Crystals that contain sulfur: effective electron mass, effective hole mass and band gap

We run VASP with rSCAN on 11 crystals that contain sulfur and report their calculated effective electron mass, effective hole mass and band gap in the table. We take the crystal structures as relaxed with r2SCAN and do not relax them again. The formula alone fixes the mean atomic mass, so the calculations do not affect it.

| crystal | structure | electron mass (mₑ) | hole mass (mₑ) | band gap (eV) | mean atomic mass (u) |
|---|---|---|---|---|---|
| In2CdSe3S | P1 | 0.161 | 0.4 | 1.510 | 87.29 |
| MgCd5SeS5 | P31m | 0.172 | 0.5 | 1.801 | 68.80 |
| In2CdSeS3 | P1 | 0.195 | 0.5 | 1.775 | 73.89 |
| CaZn6CdS8 | P-42m | 0.202 | 0.6 | 2.438 | 50.08 |
| In2CdS4 | I-4 | 0.214 | 0.5 | 1.987 | 67.18 |
| ZrSnS4 | Imma | 0.260 | 0.7 | 0.646 | 56.36 |
| CdPb3S4 | Pmmm | 0.300 | 0.1 | 0.328 | 107.78 |
| Ba3As2S8 | P-3m1 | 0.405 | 0.8 | 1.539 | 62.95 |
| CaBe6CdS8 | P-42m | 0.557 | 1.0 | 3.398 | 28.94 |
| LuVS4 | I4_1/amd | 0.597 | 1.1 | 0.781 | 59.03 |
| TaNbS5 | Pmm2 | 1.032 | 1.5 | 1.078 | 62.02 |

- TaNbS5 shows the largest effective electron mass in the table (1.032 mₑ), while In2CdSe3S shows the smallest (0.161 mₑ).
- Where the effective electron mass is larger, the effective hole mass is usually larger too.
- One exception involves CdPb3S4 and MgCd5SeS5. The effective electron mass of CdPb3S4 is larger (0.300 mₑ against 0.172 mₑ), but its effective hole mass is smaller (0.1 mₑ against 0.5 mₑ).